Calculated basal-plane product of resistivity and mean free path, Fermi velocity and Drude plasma energy of crystals of four elements

For 9 crystals of four elements, we calculated the basal-plane product of resistivity and mean free path, Fermi velocity and Drude plasma energy with PBE, using VASP. The results are collected in the table below. Unlike the calculated values, the mean atomic mass comes from the formula rather than from the calculations.

| crystal | structure | basal-plane product of resistivity and mean free path (×10⁻¹⁶ Ω m²) | mean Fermi velocity (×10⁵ m/s) | Drude plasma energy (eV) | mean atomic mass (u) |
|---|---|---|---|---|---|
| ZrHfCN | P4/mmm | 11.9 | 8.38 | 6.162 | 73.93 |
| TaAlCoCu | P4mm | 9.0 | 3.50 | 4.519 | 82.60 |
| CoCuAgIr | P3m1 | 6.9 | 3.38 | 5.818 | 105.64 |
| CoNiPdPt | P4mm | 5.6 | 3.19 | 6.133 | 104.78 |
| CuAuSnBi | P3m1 | 9.3 | 7.75 | 7.234 | 147.05 |
| TiGaCoNi | P4mm | 12.1 | 2.63 | 3.539 | 58.80 |
| NbCrCN | P3m1 | 10.9 | 2.58 | 3.581 | 42.73 |
| TiAlCoCu | P4mm | 9.9 | 2.81 | 4.055 | 49.33 |
| TiAgRuW | P4mm | 11.6 | 3.37 | 3.540 | 110.16 |

Of all the entries, ZrHfCN reaches the highest Fermi velocity (8.38 ×10⁵ m/s), while NbCrCN has the lowest Fermi velocity (2.58 ×10⁵ m/s). On the whole, the Drude plasma energy rises with the Fermi velocity. One exception is given by TaAlCoCu and CoNiPdPt: the Fermi velocity is higher for TaAlCoCu (3.50 ×10⁵ m/s) than for CoNiPdPt (3.19 ×10⁵ m/s), while the Drude plasma energy is lower for TaAlCoCu (4.519 eV) than for CoNiPdPt (6.133 eV). Of the crystals listed, 5 contain cobalt. Their Fermi velocity averages 3.10 ×10⁵ m/s, against 5.52 ×10⁵ m/s for the remaining ones.

These results say nothing about whether every crystal here can be made. Some are known only from calculations.